**Worked example on films that contain nitrogen: work function and density of states near the Fermi level**

In the table, 10 films that contain nitrogen appear with their work function and density of states near the Fermi level. Each value was calculated with LDA in SIESTA 5.4.2. All crystal structures had been relaxed beforehand with PBE.

<table>
<tr><th>crystal</th><th>crystal structure</th><th>film</th><th>work function (eV)</th><th>DOS within 0.2 eV of the Fermi level (states/eV per atom)</th></tr>
<tr><td>Ti2CN(110)</td><td>P4/mmm</td><td>8.6 Å</td><td>3.778</td><td>0.271</td></tr>
<tr><td>Ta3CN2(010)</td><td>Amm2</td><td>18.5 Å</td><td>4.547</td><td>0.353</td></tr>
<tr><td>Zr2HfN3(110)</td><td>I4/mmm</td><td>4.6 Å</td><td>2.334</td><td>0.406</td></tr>
<tr><td>HfMoN2(11-20)</td><td>P-6m2</td><td>8.9 Å</td><td>3.910</td><td>0.450</td></tr>
<tr><td>Ti4CN3(110)</td><td>P4/mmm</td><td>10.7 Å</td><td>3.445</td><td>0.453</td></tr>
<tr><td>NbN(110)</td><td>zinc blende</td><td>11.8 Å</td><td>4.479</td><td>0.546</td></tr>
<tr><td>ZrMoN2(11-20)</td><td>P-6m2</td><td>4.5 Å</td><td>3.410</td><td>0.561</td></tr>
<tr><td>TaNbN2(11-20)</td><td>P-6m2</td><td>5.9 Å</td><td>4.038</td><td>0.639</td></tr>
<tr><td>TaNbCN(010)</td><td>Cm</td><td>7.5 Å</td><td>4.058</td><td>0.692</td></tr>
<tr><td>ZrHfN(100)</td><td>Pmn2_1</td><td>8.2 Å</td><td>2.921</td><td>0.782</td></tr>
</table>

The work function did not follow the density of states near the Fermi level in any clear way here. Taking only the 3 crystals that contain zirconium, we obtained a mean work function of 2.888 eV, compared with 4.036 eV for all others.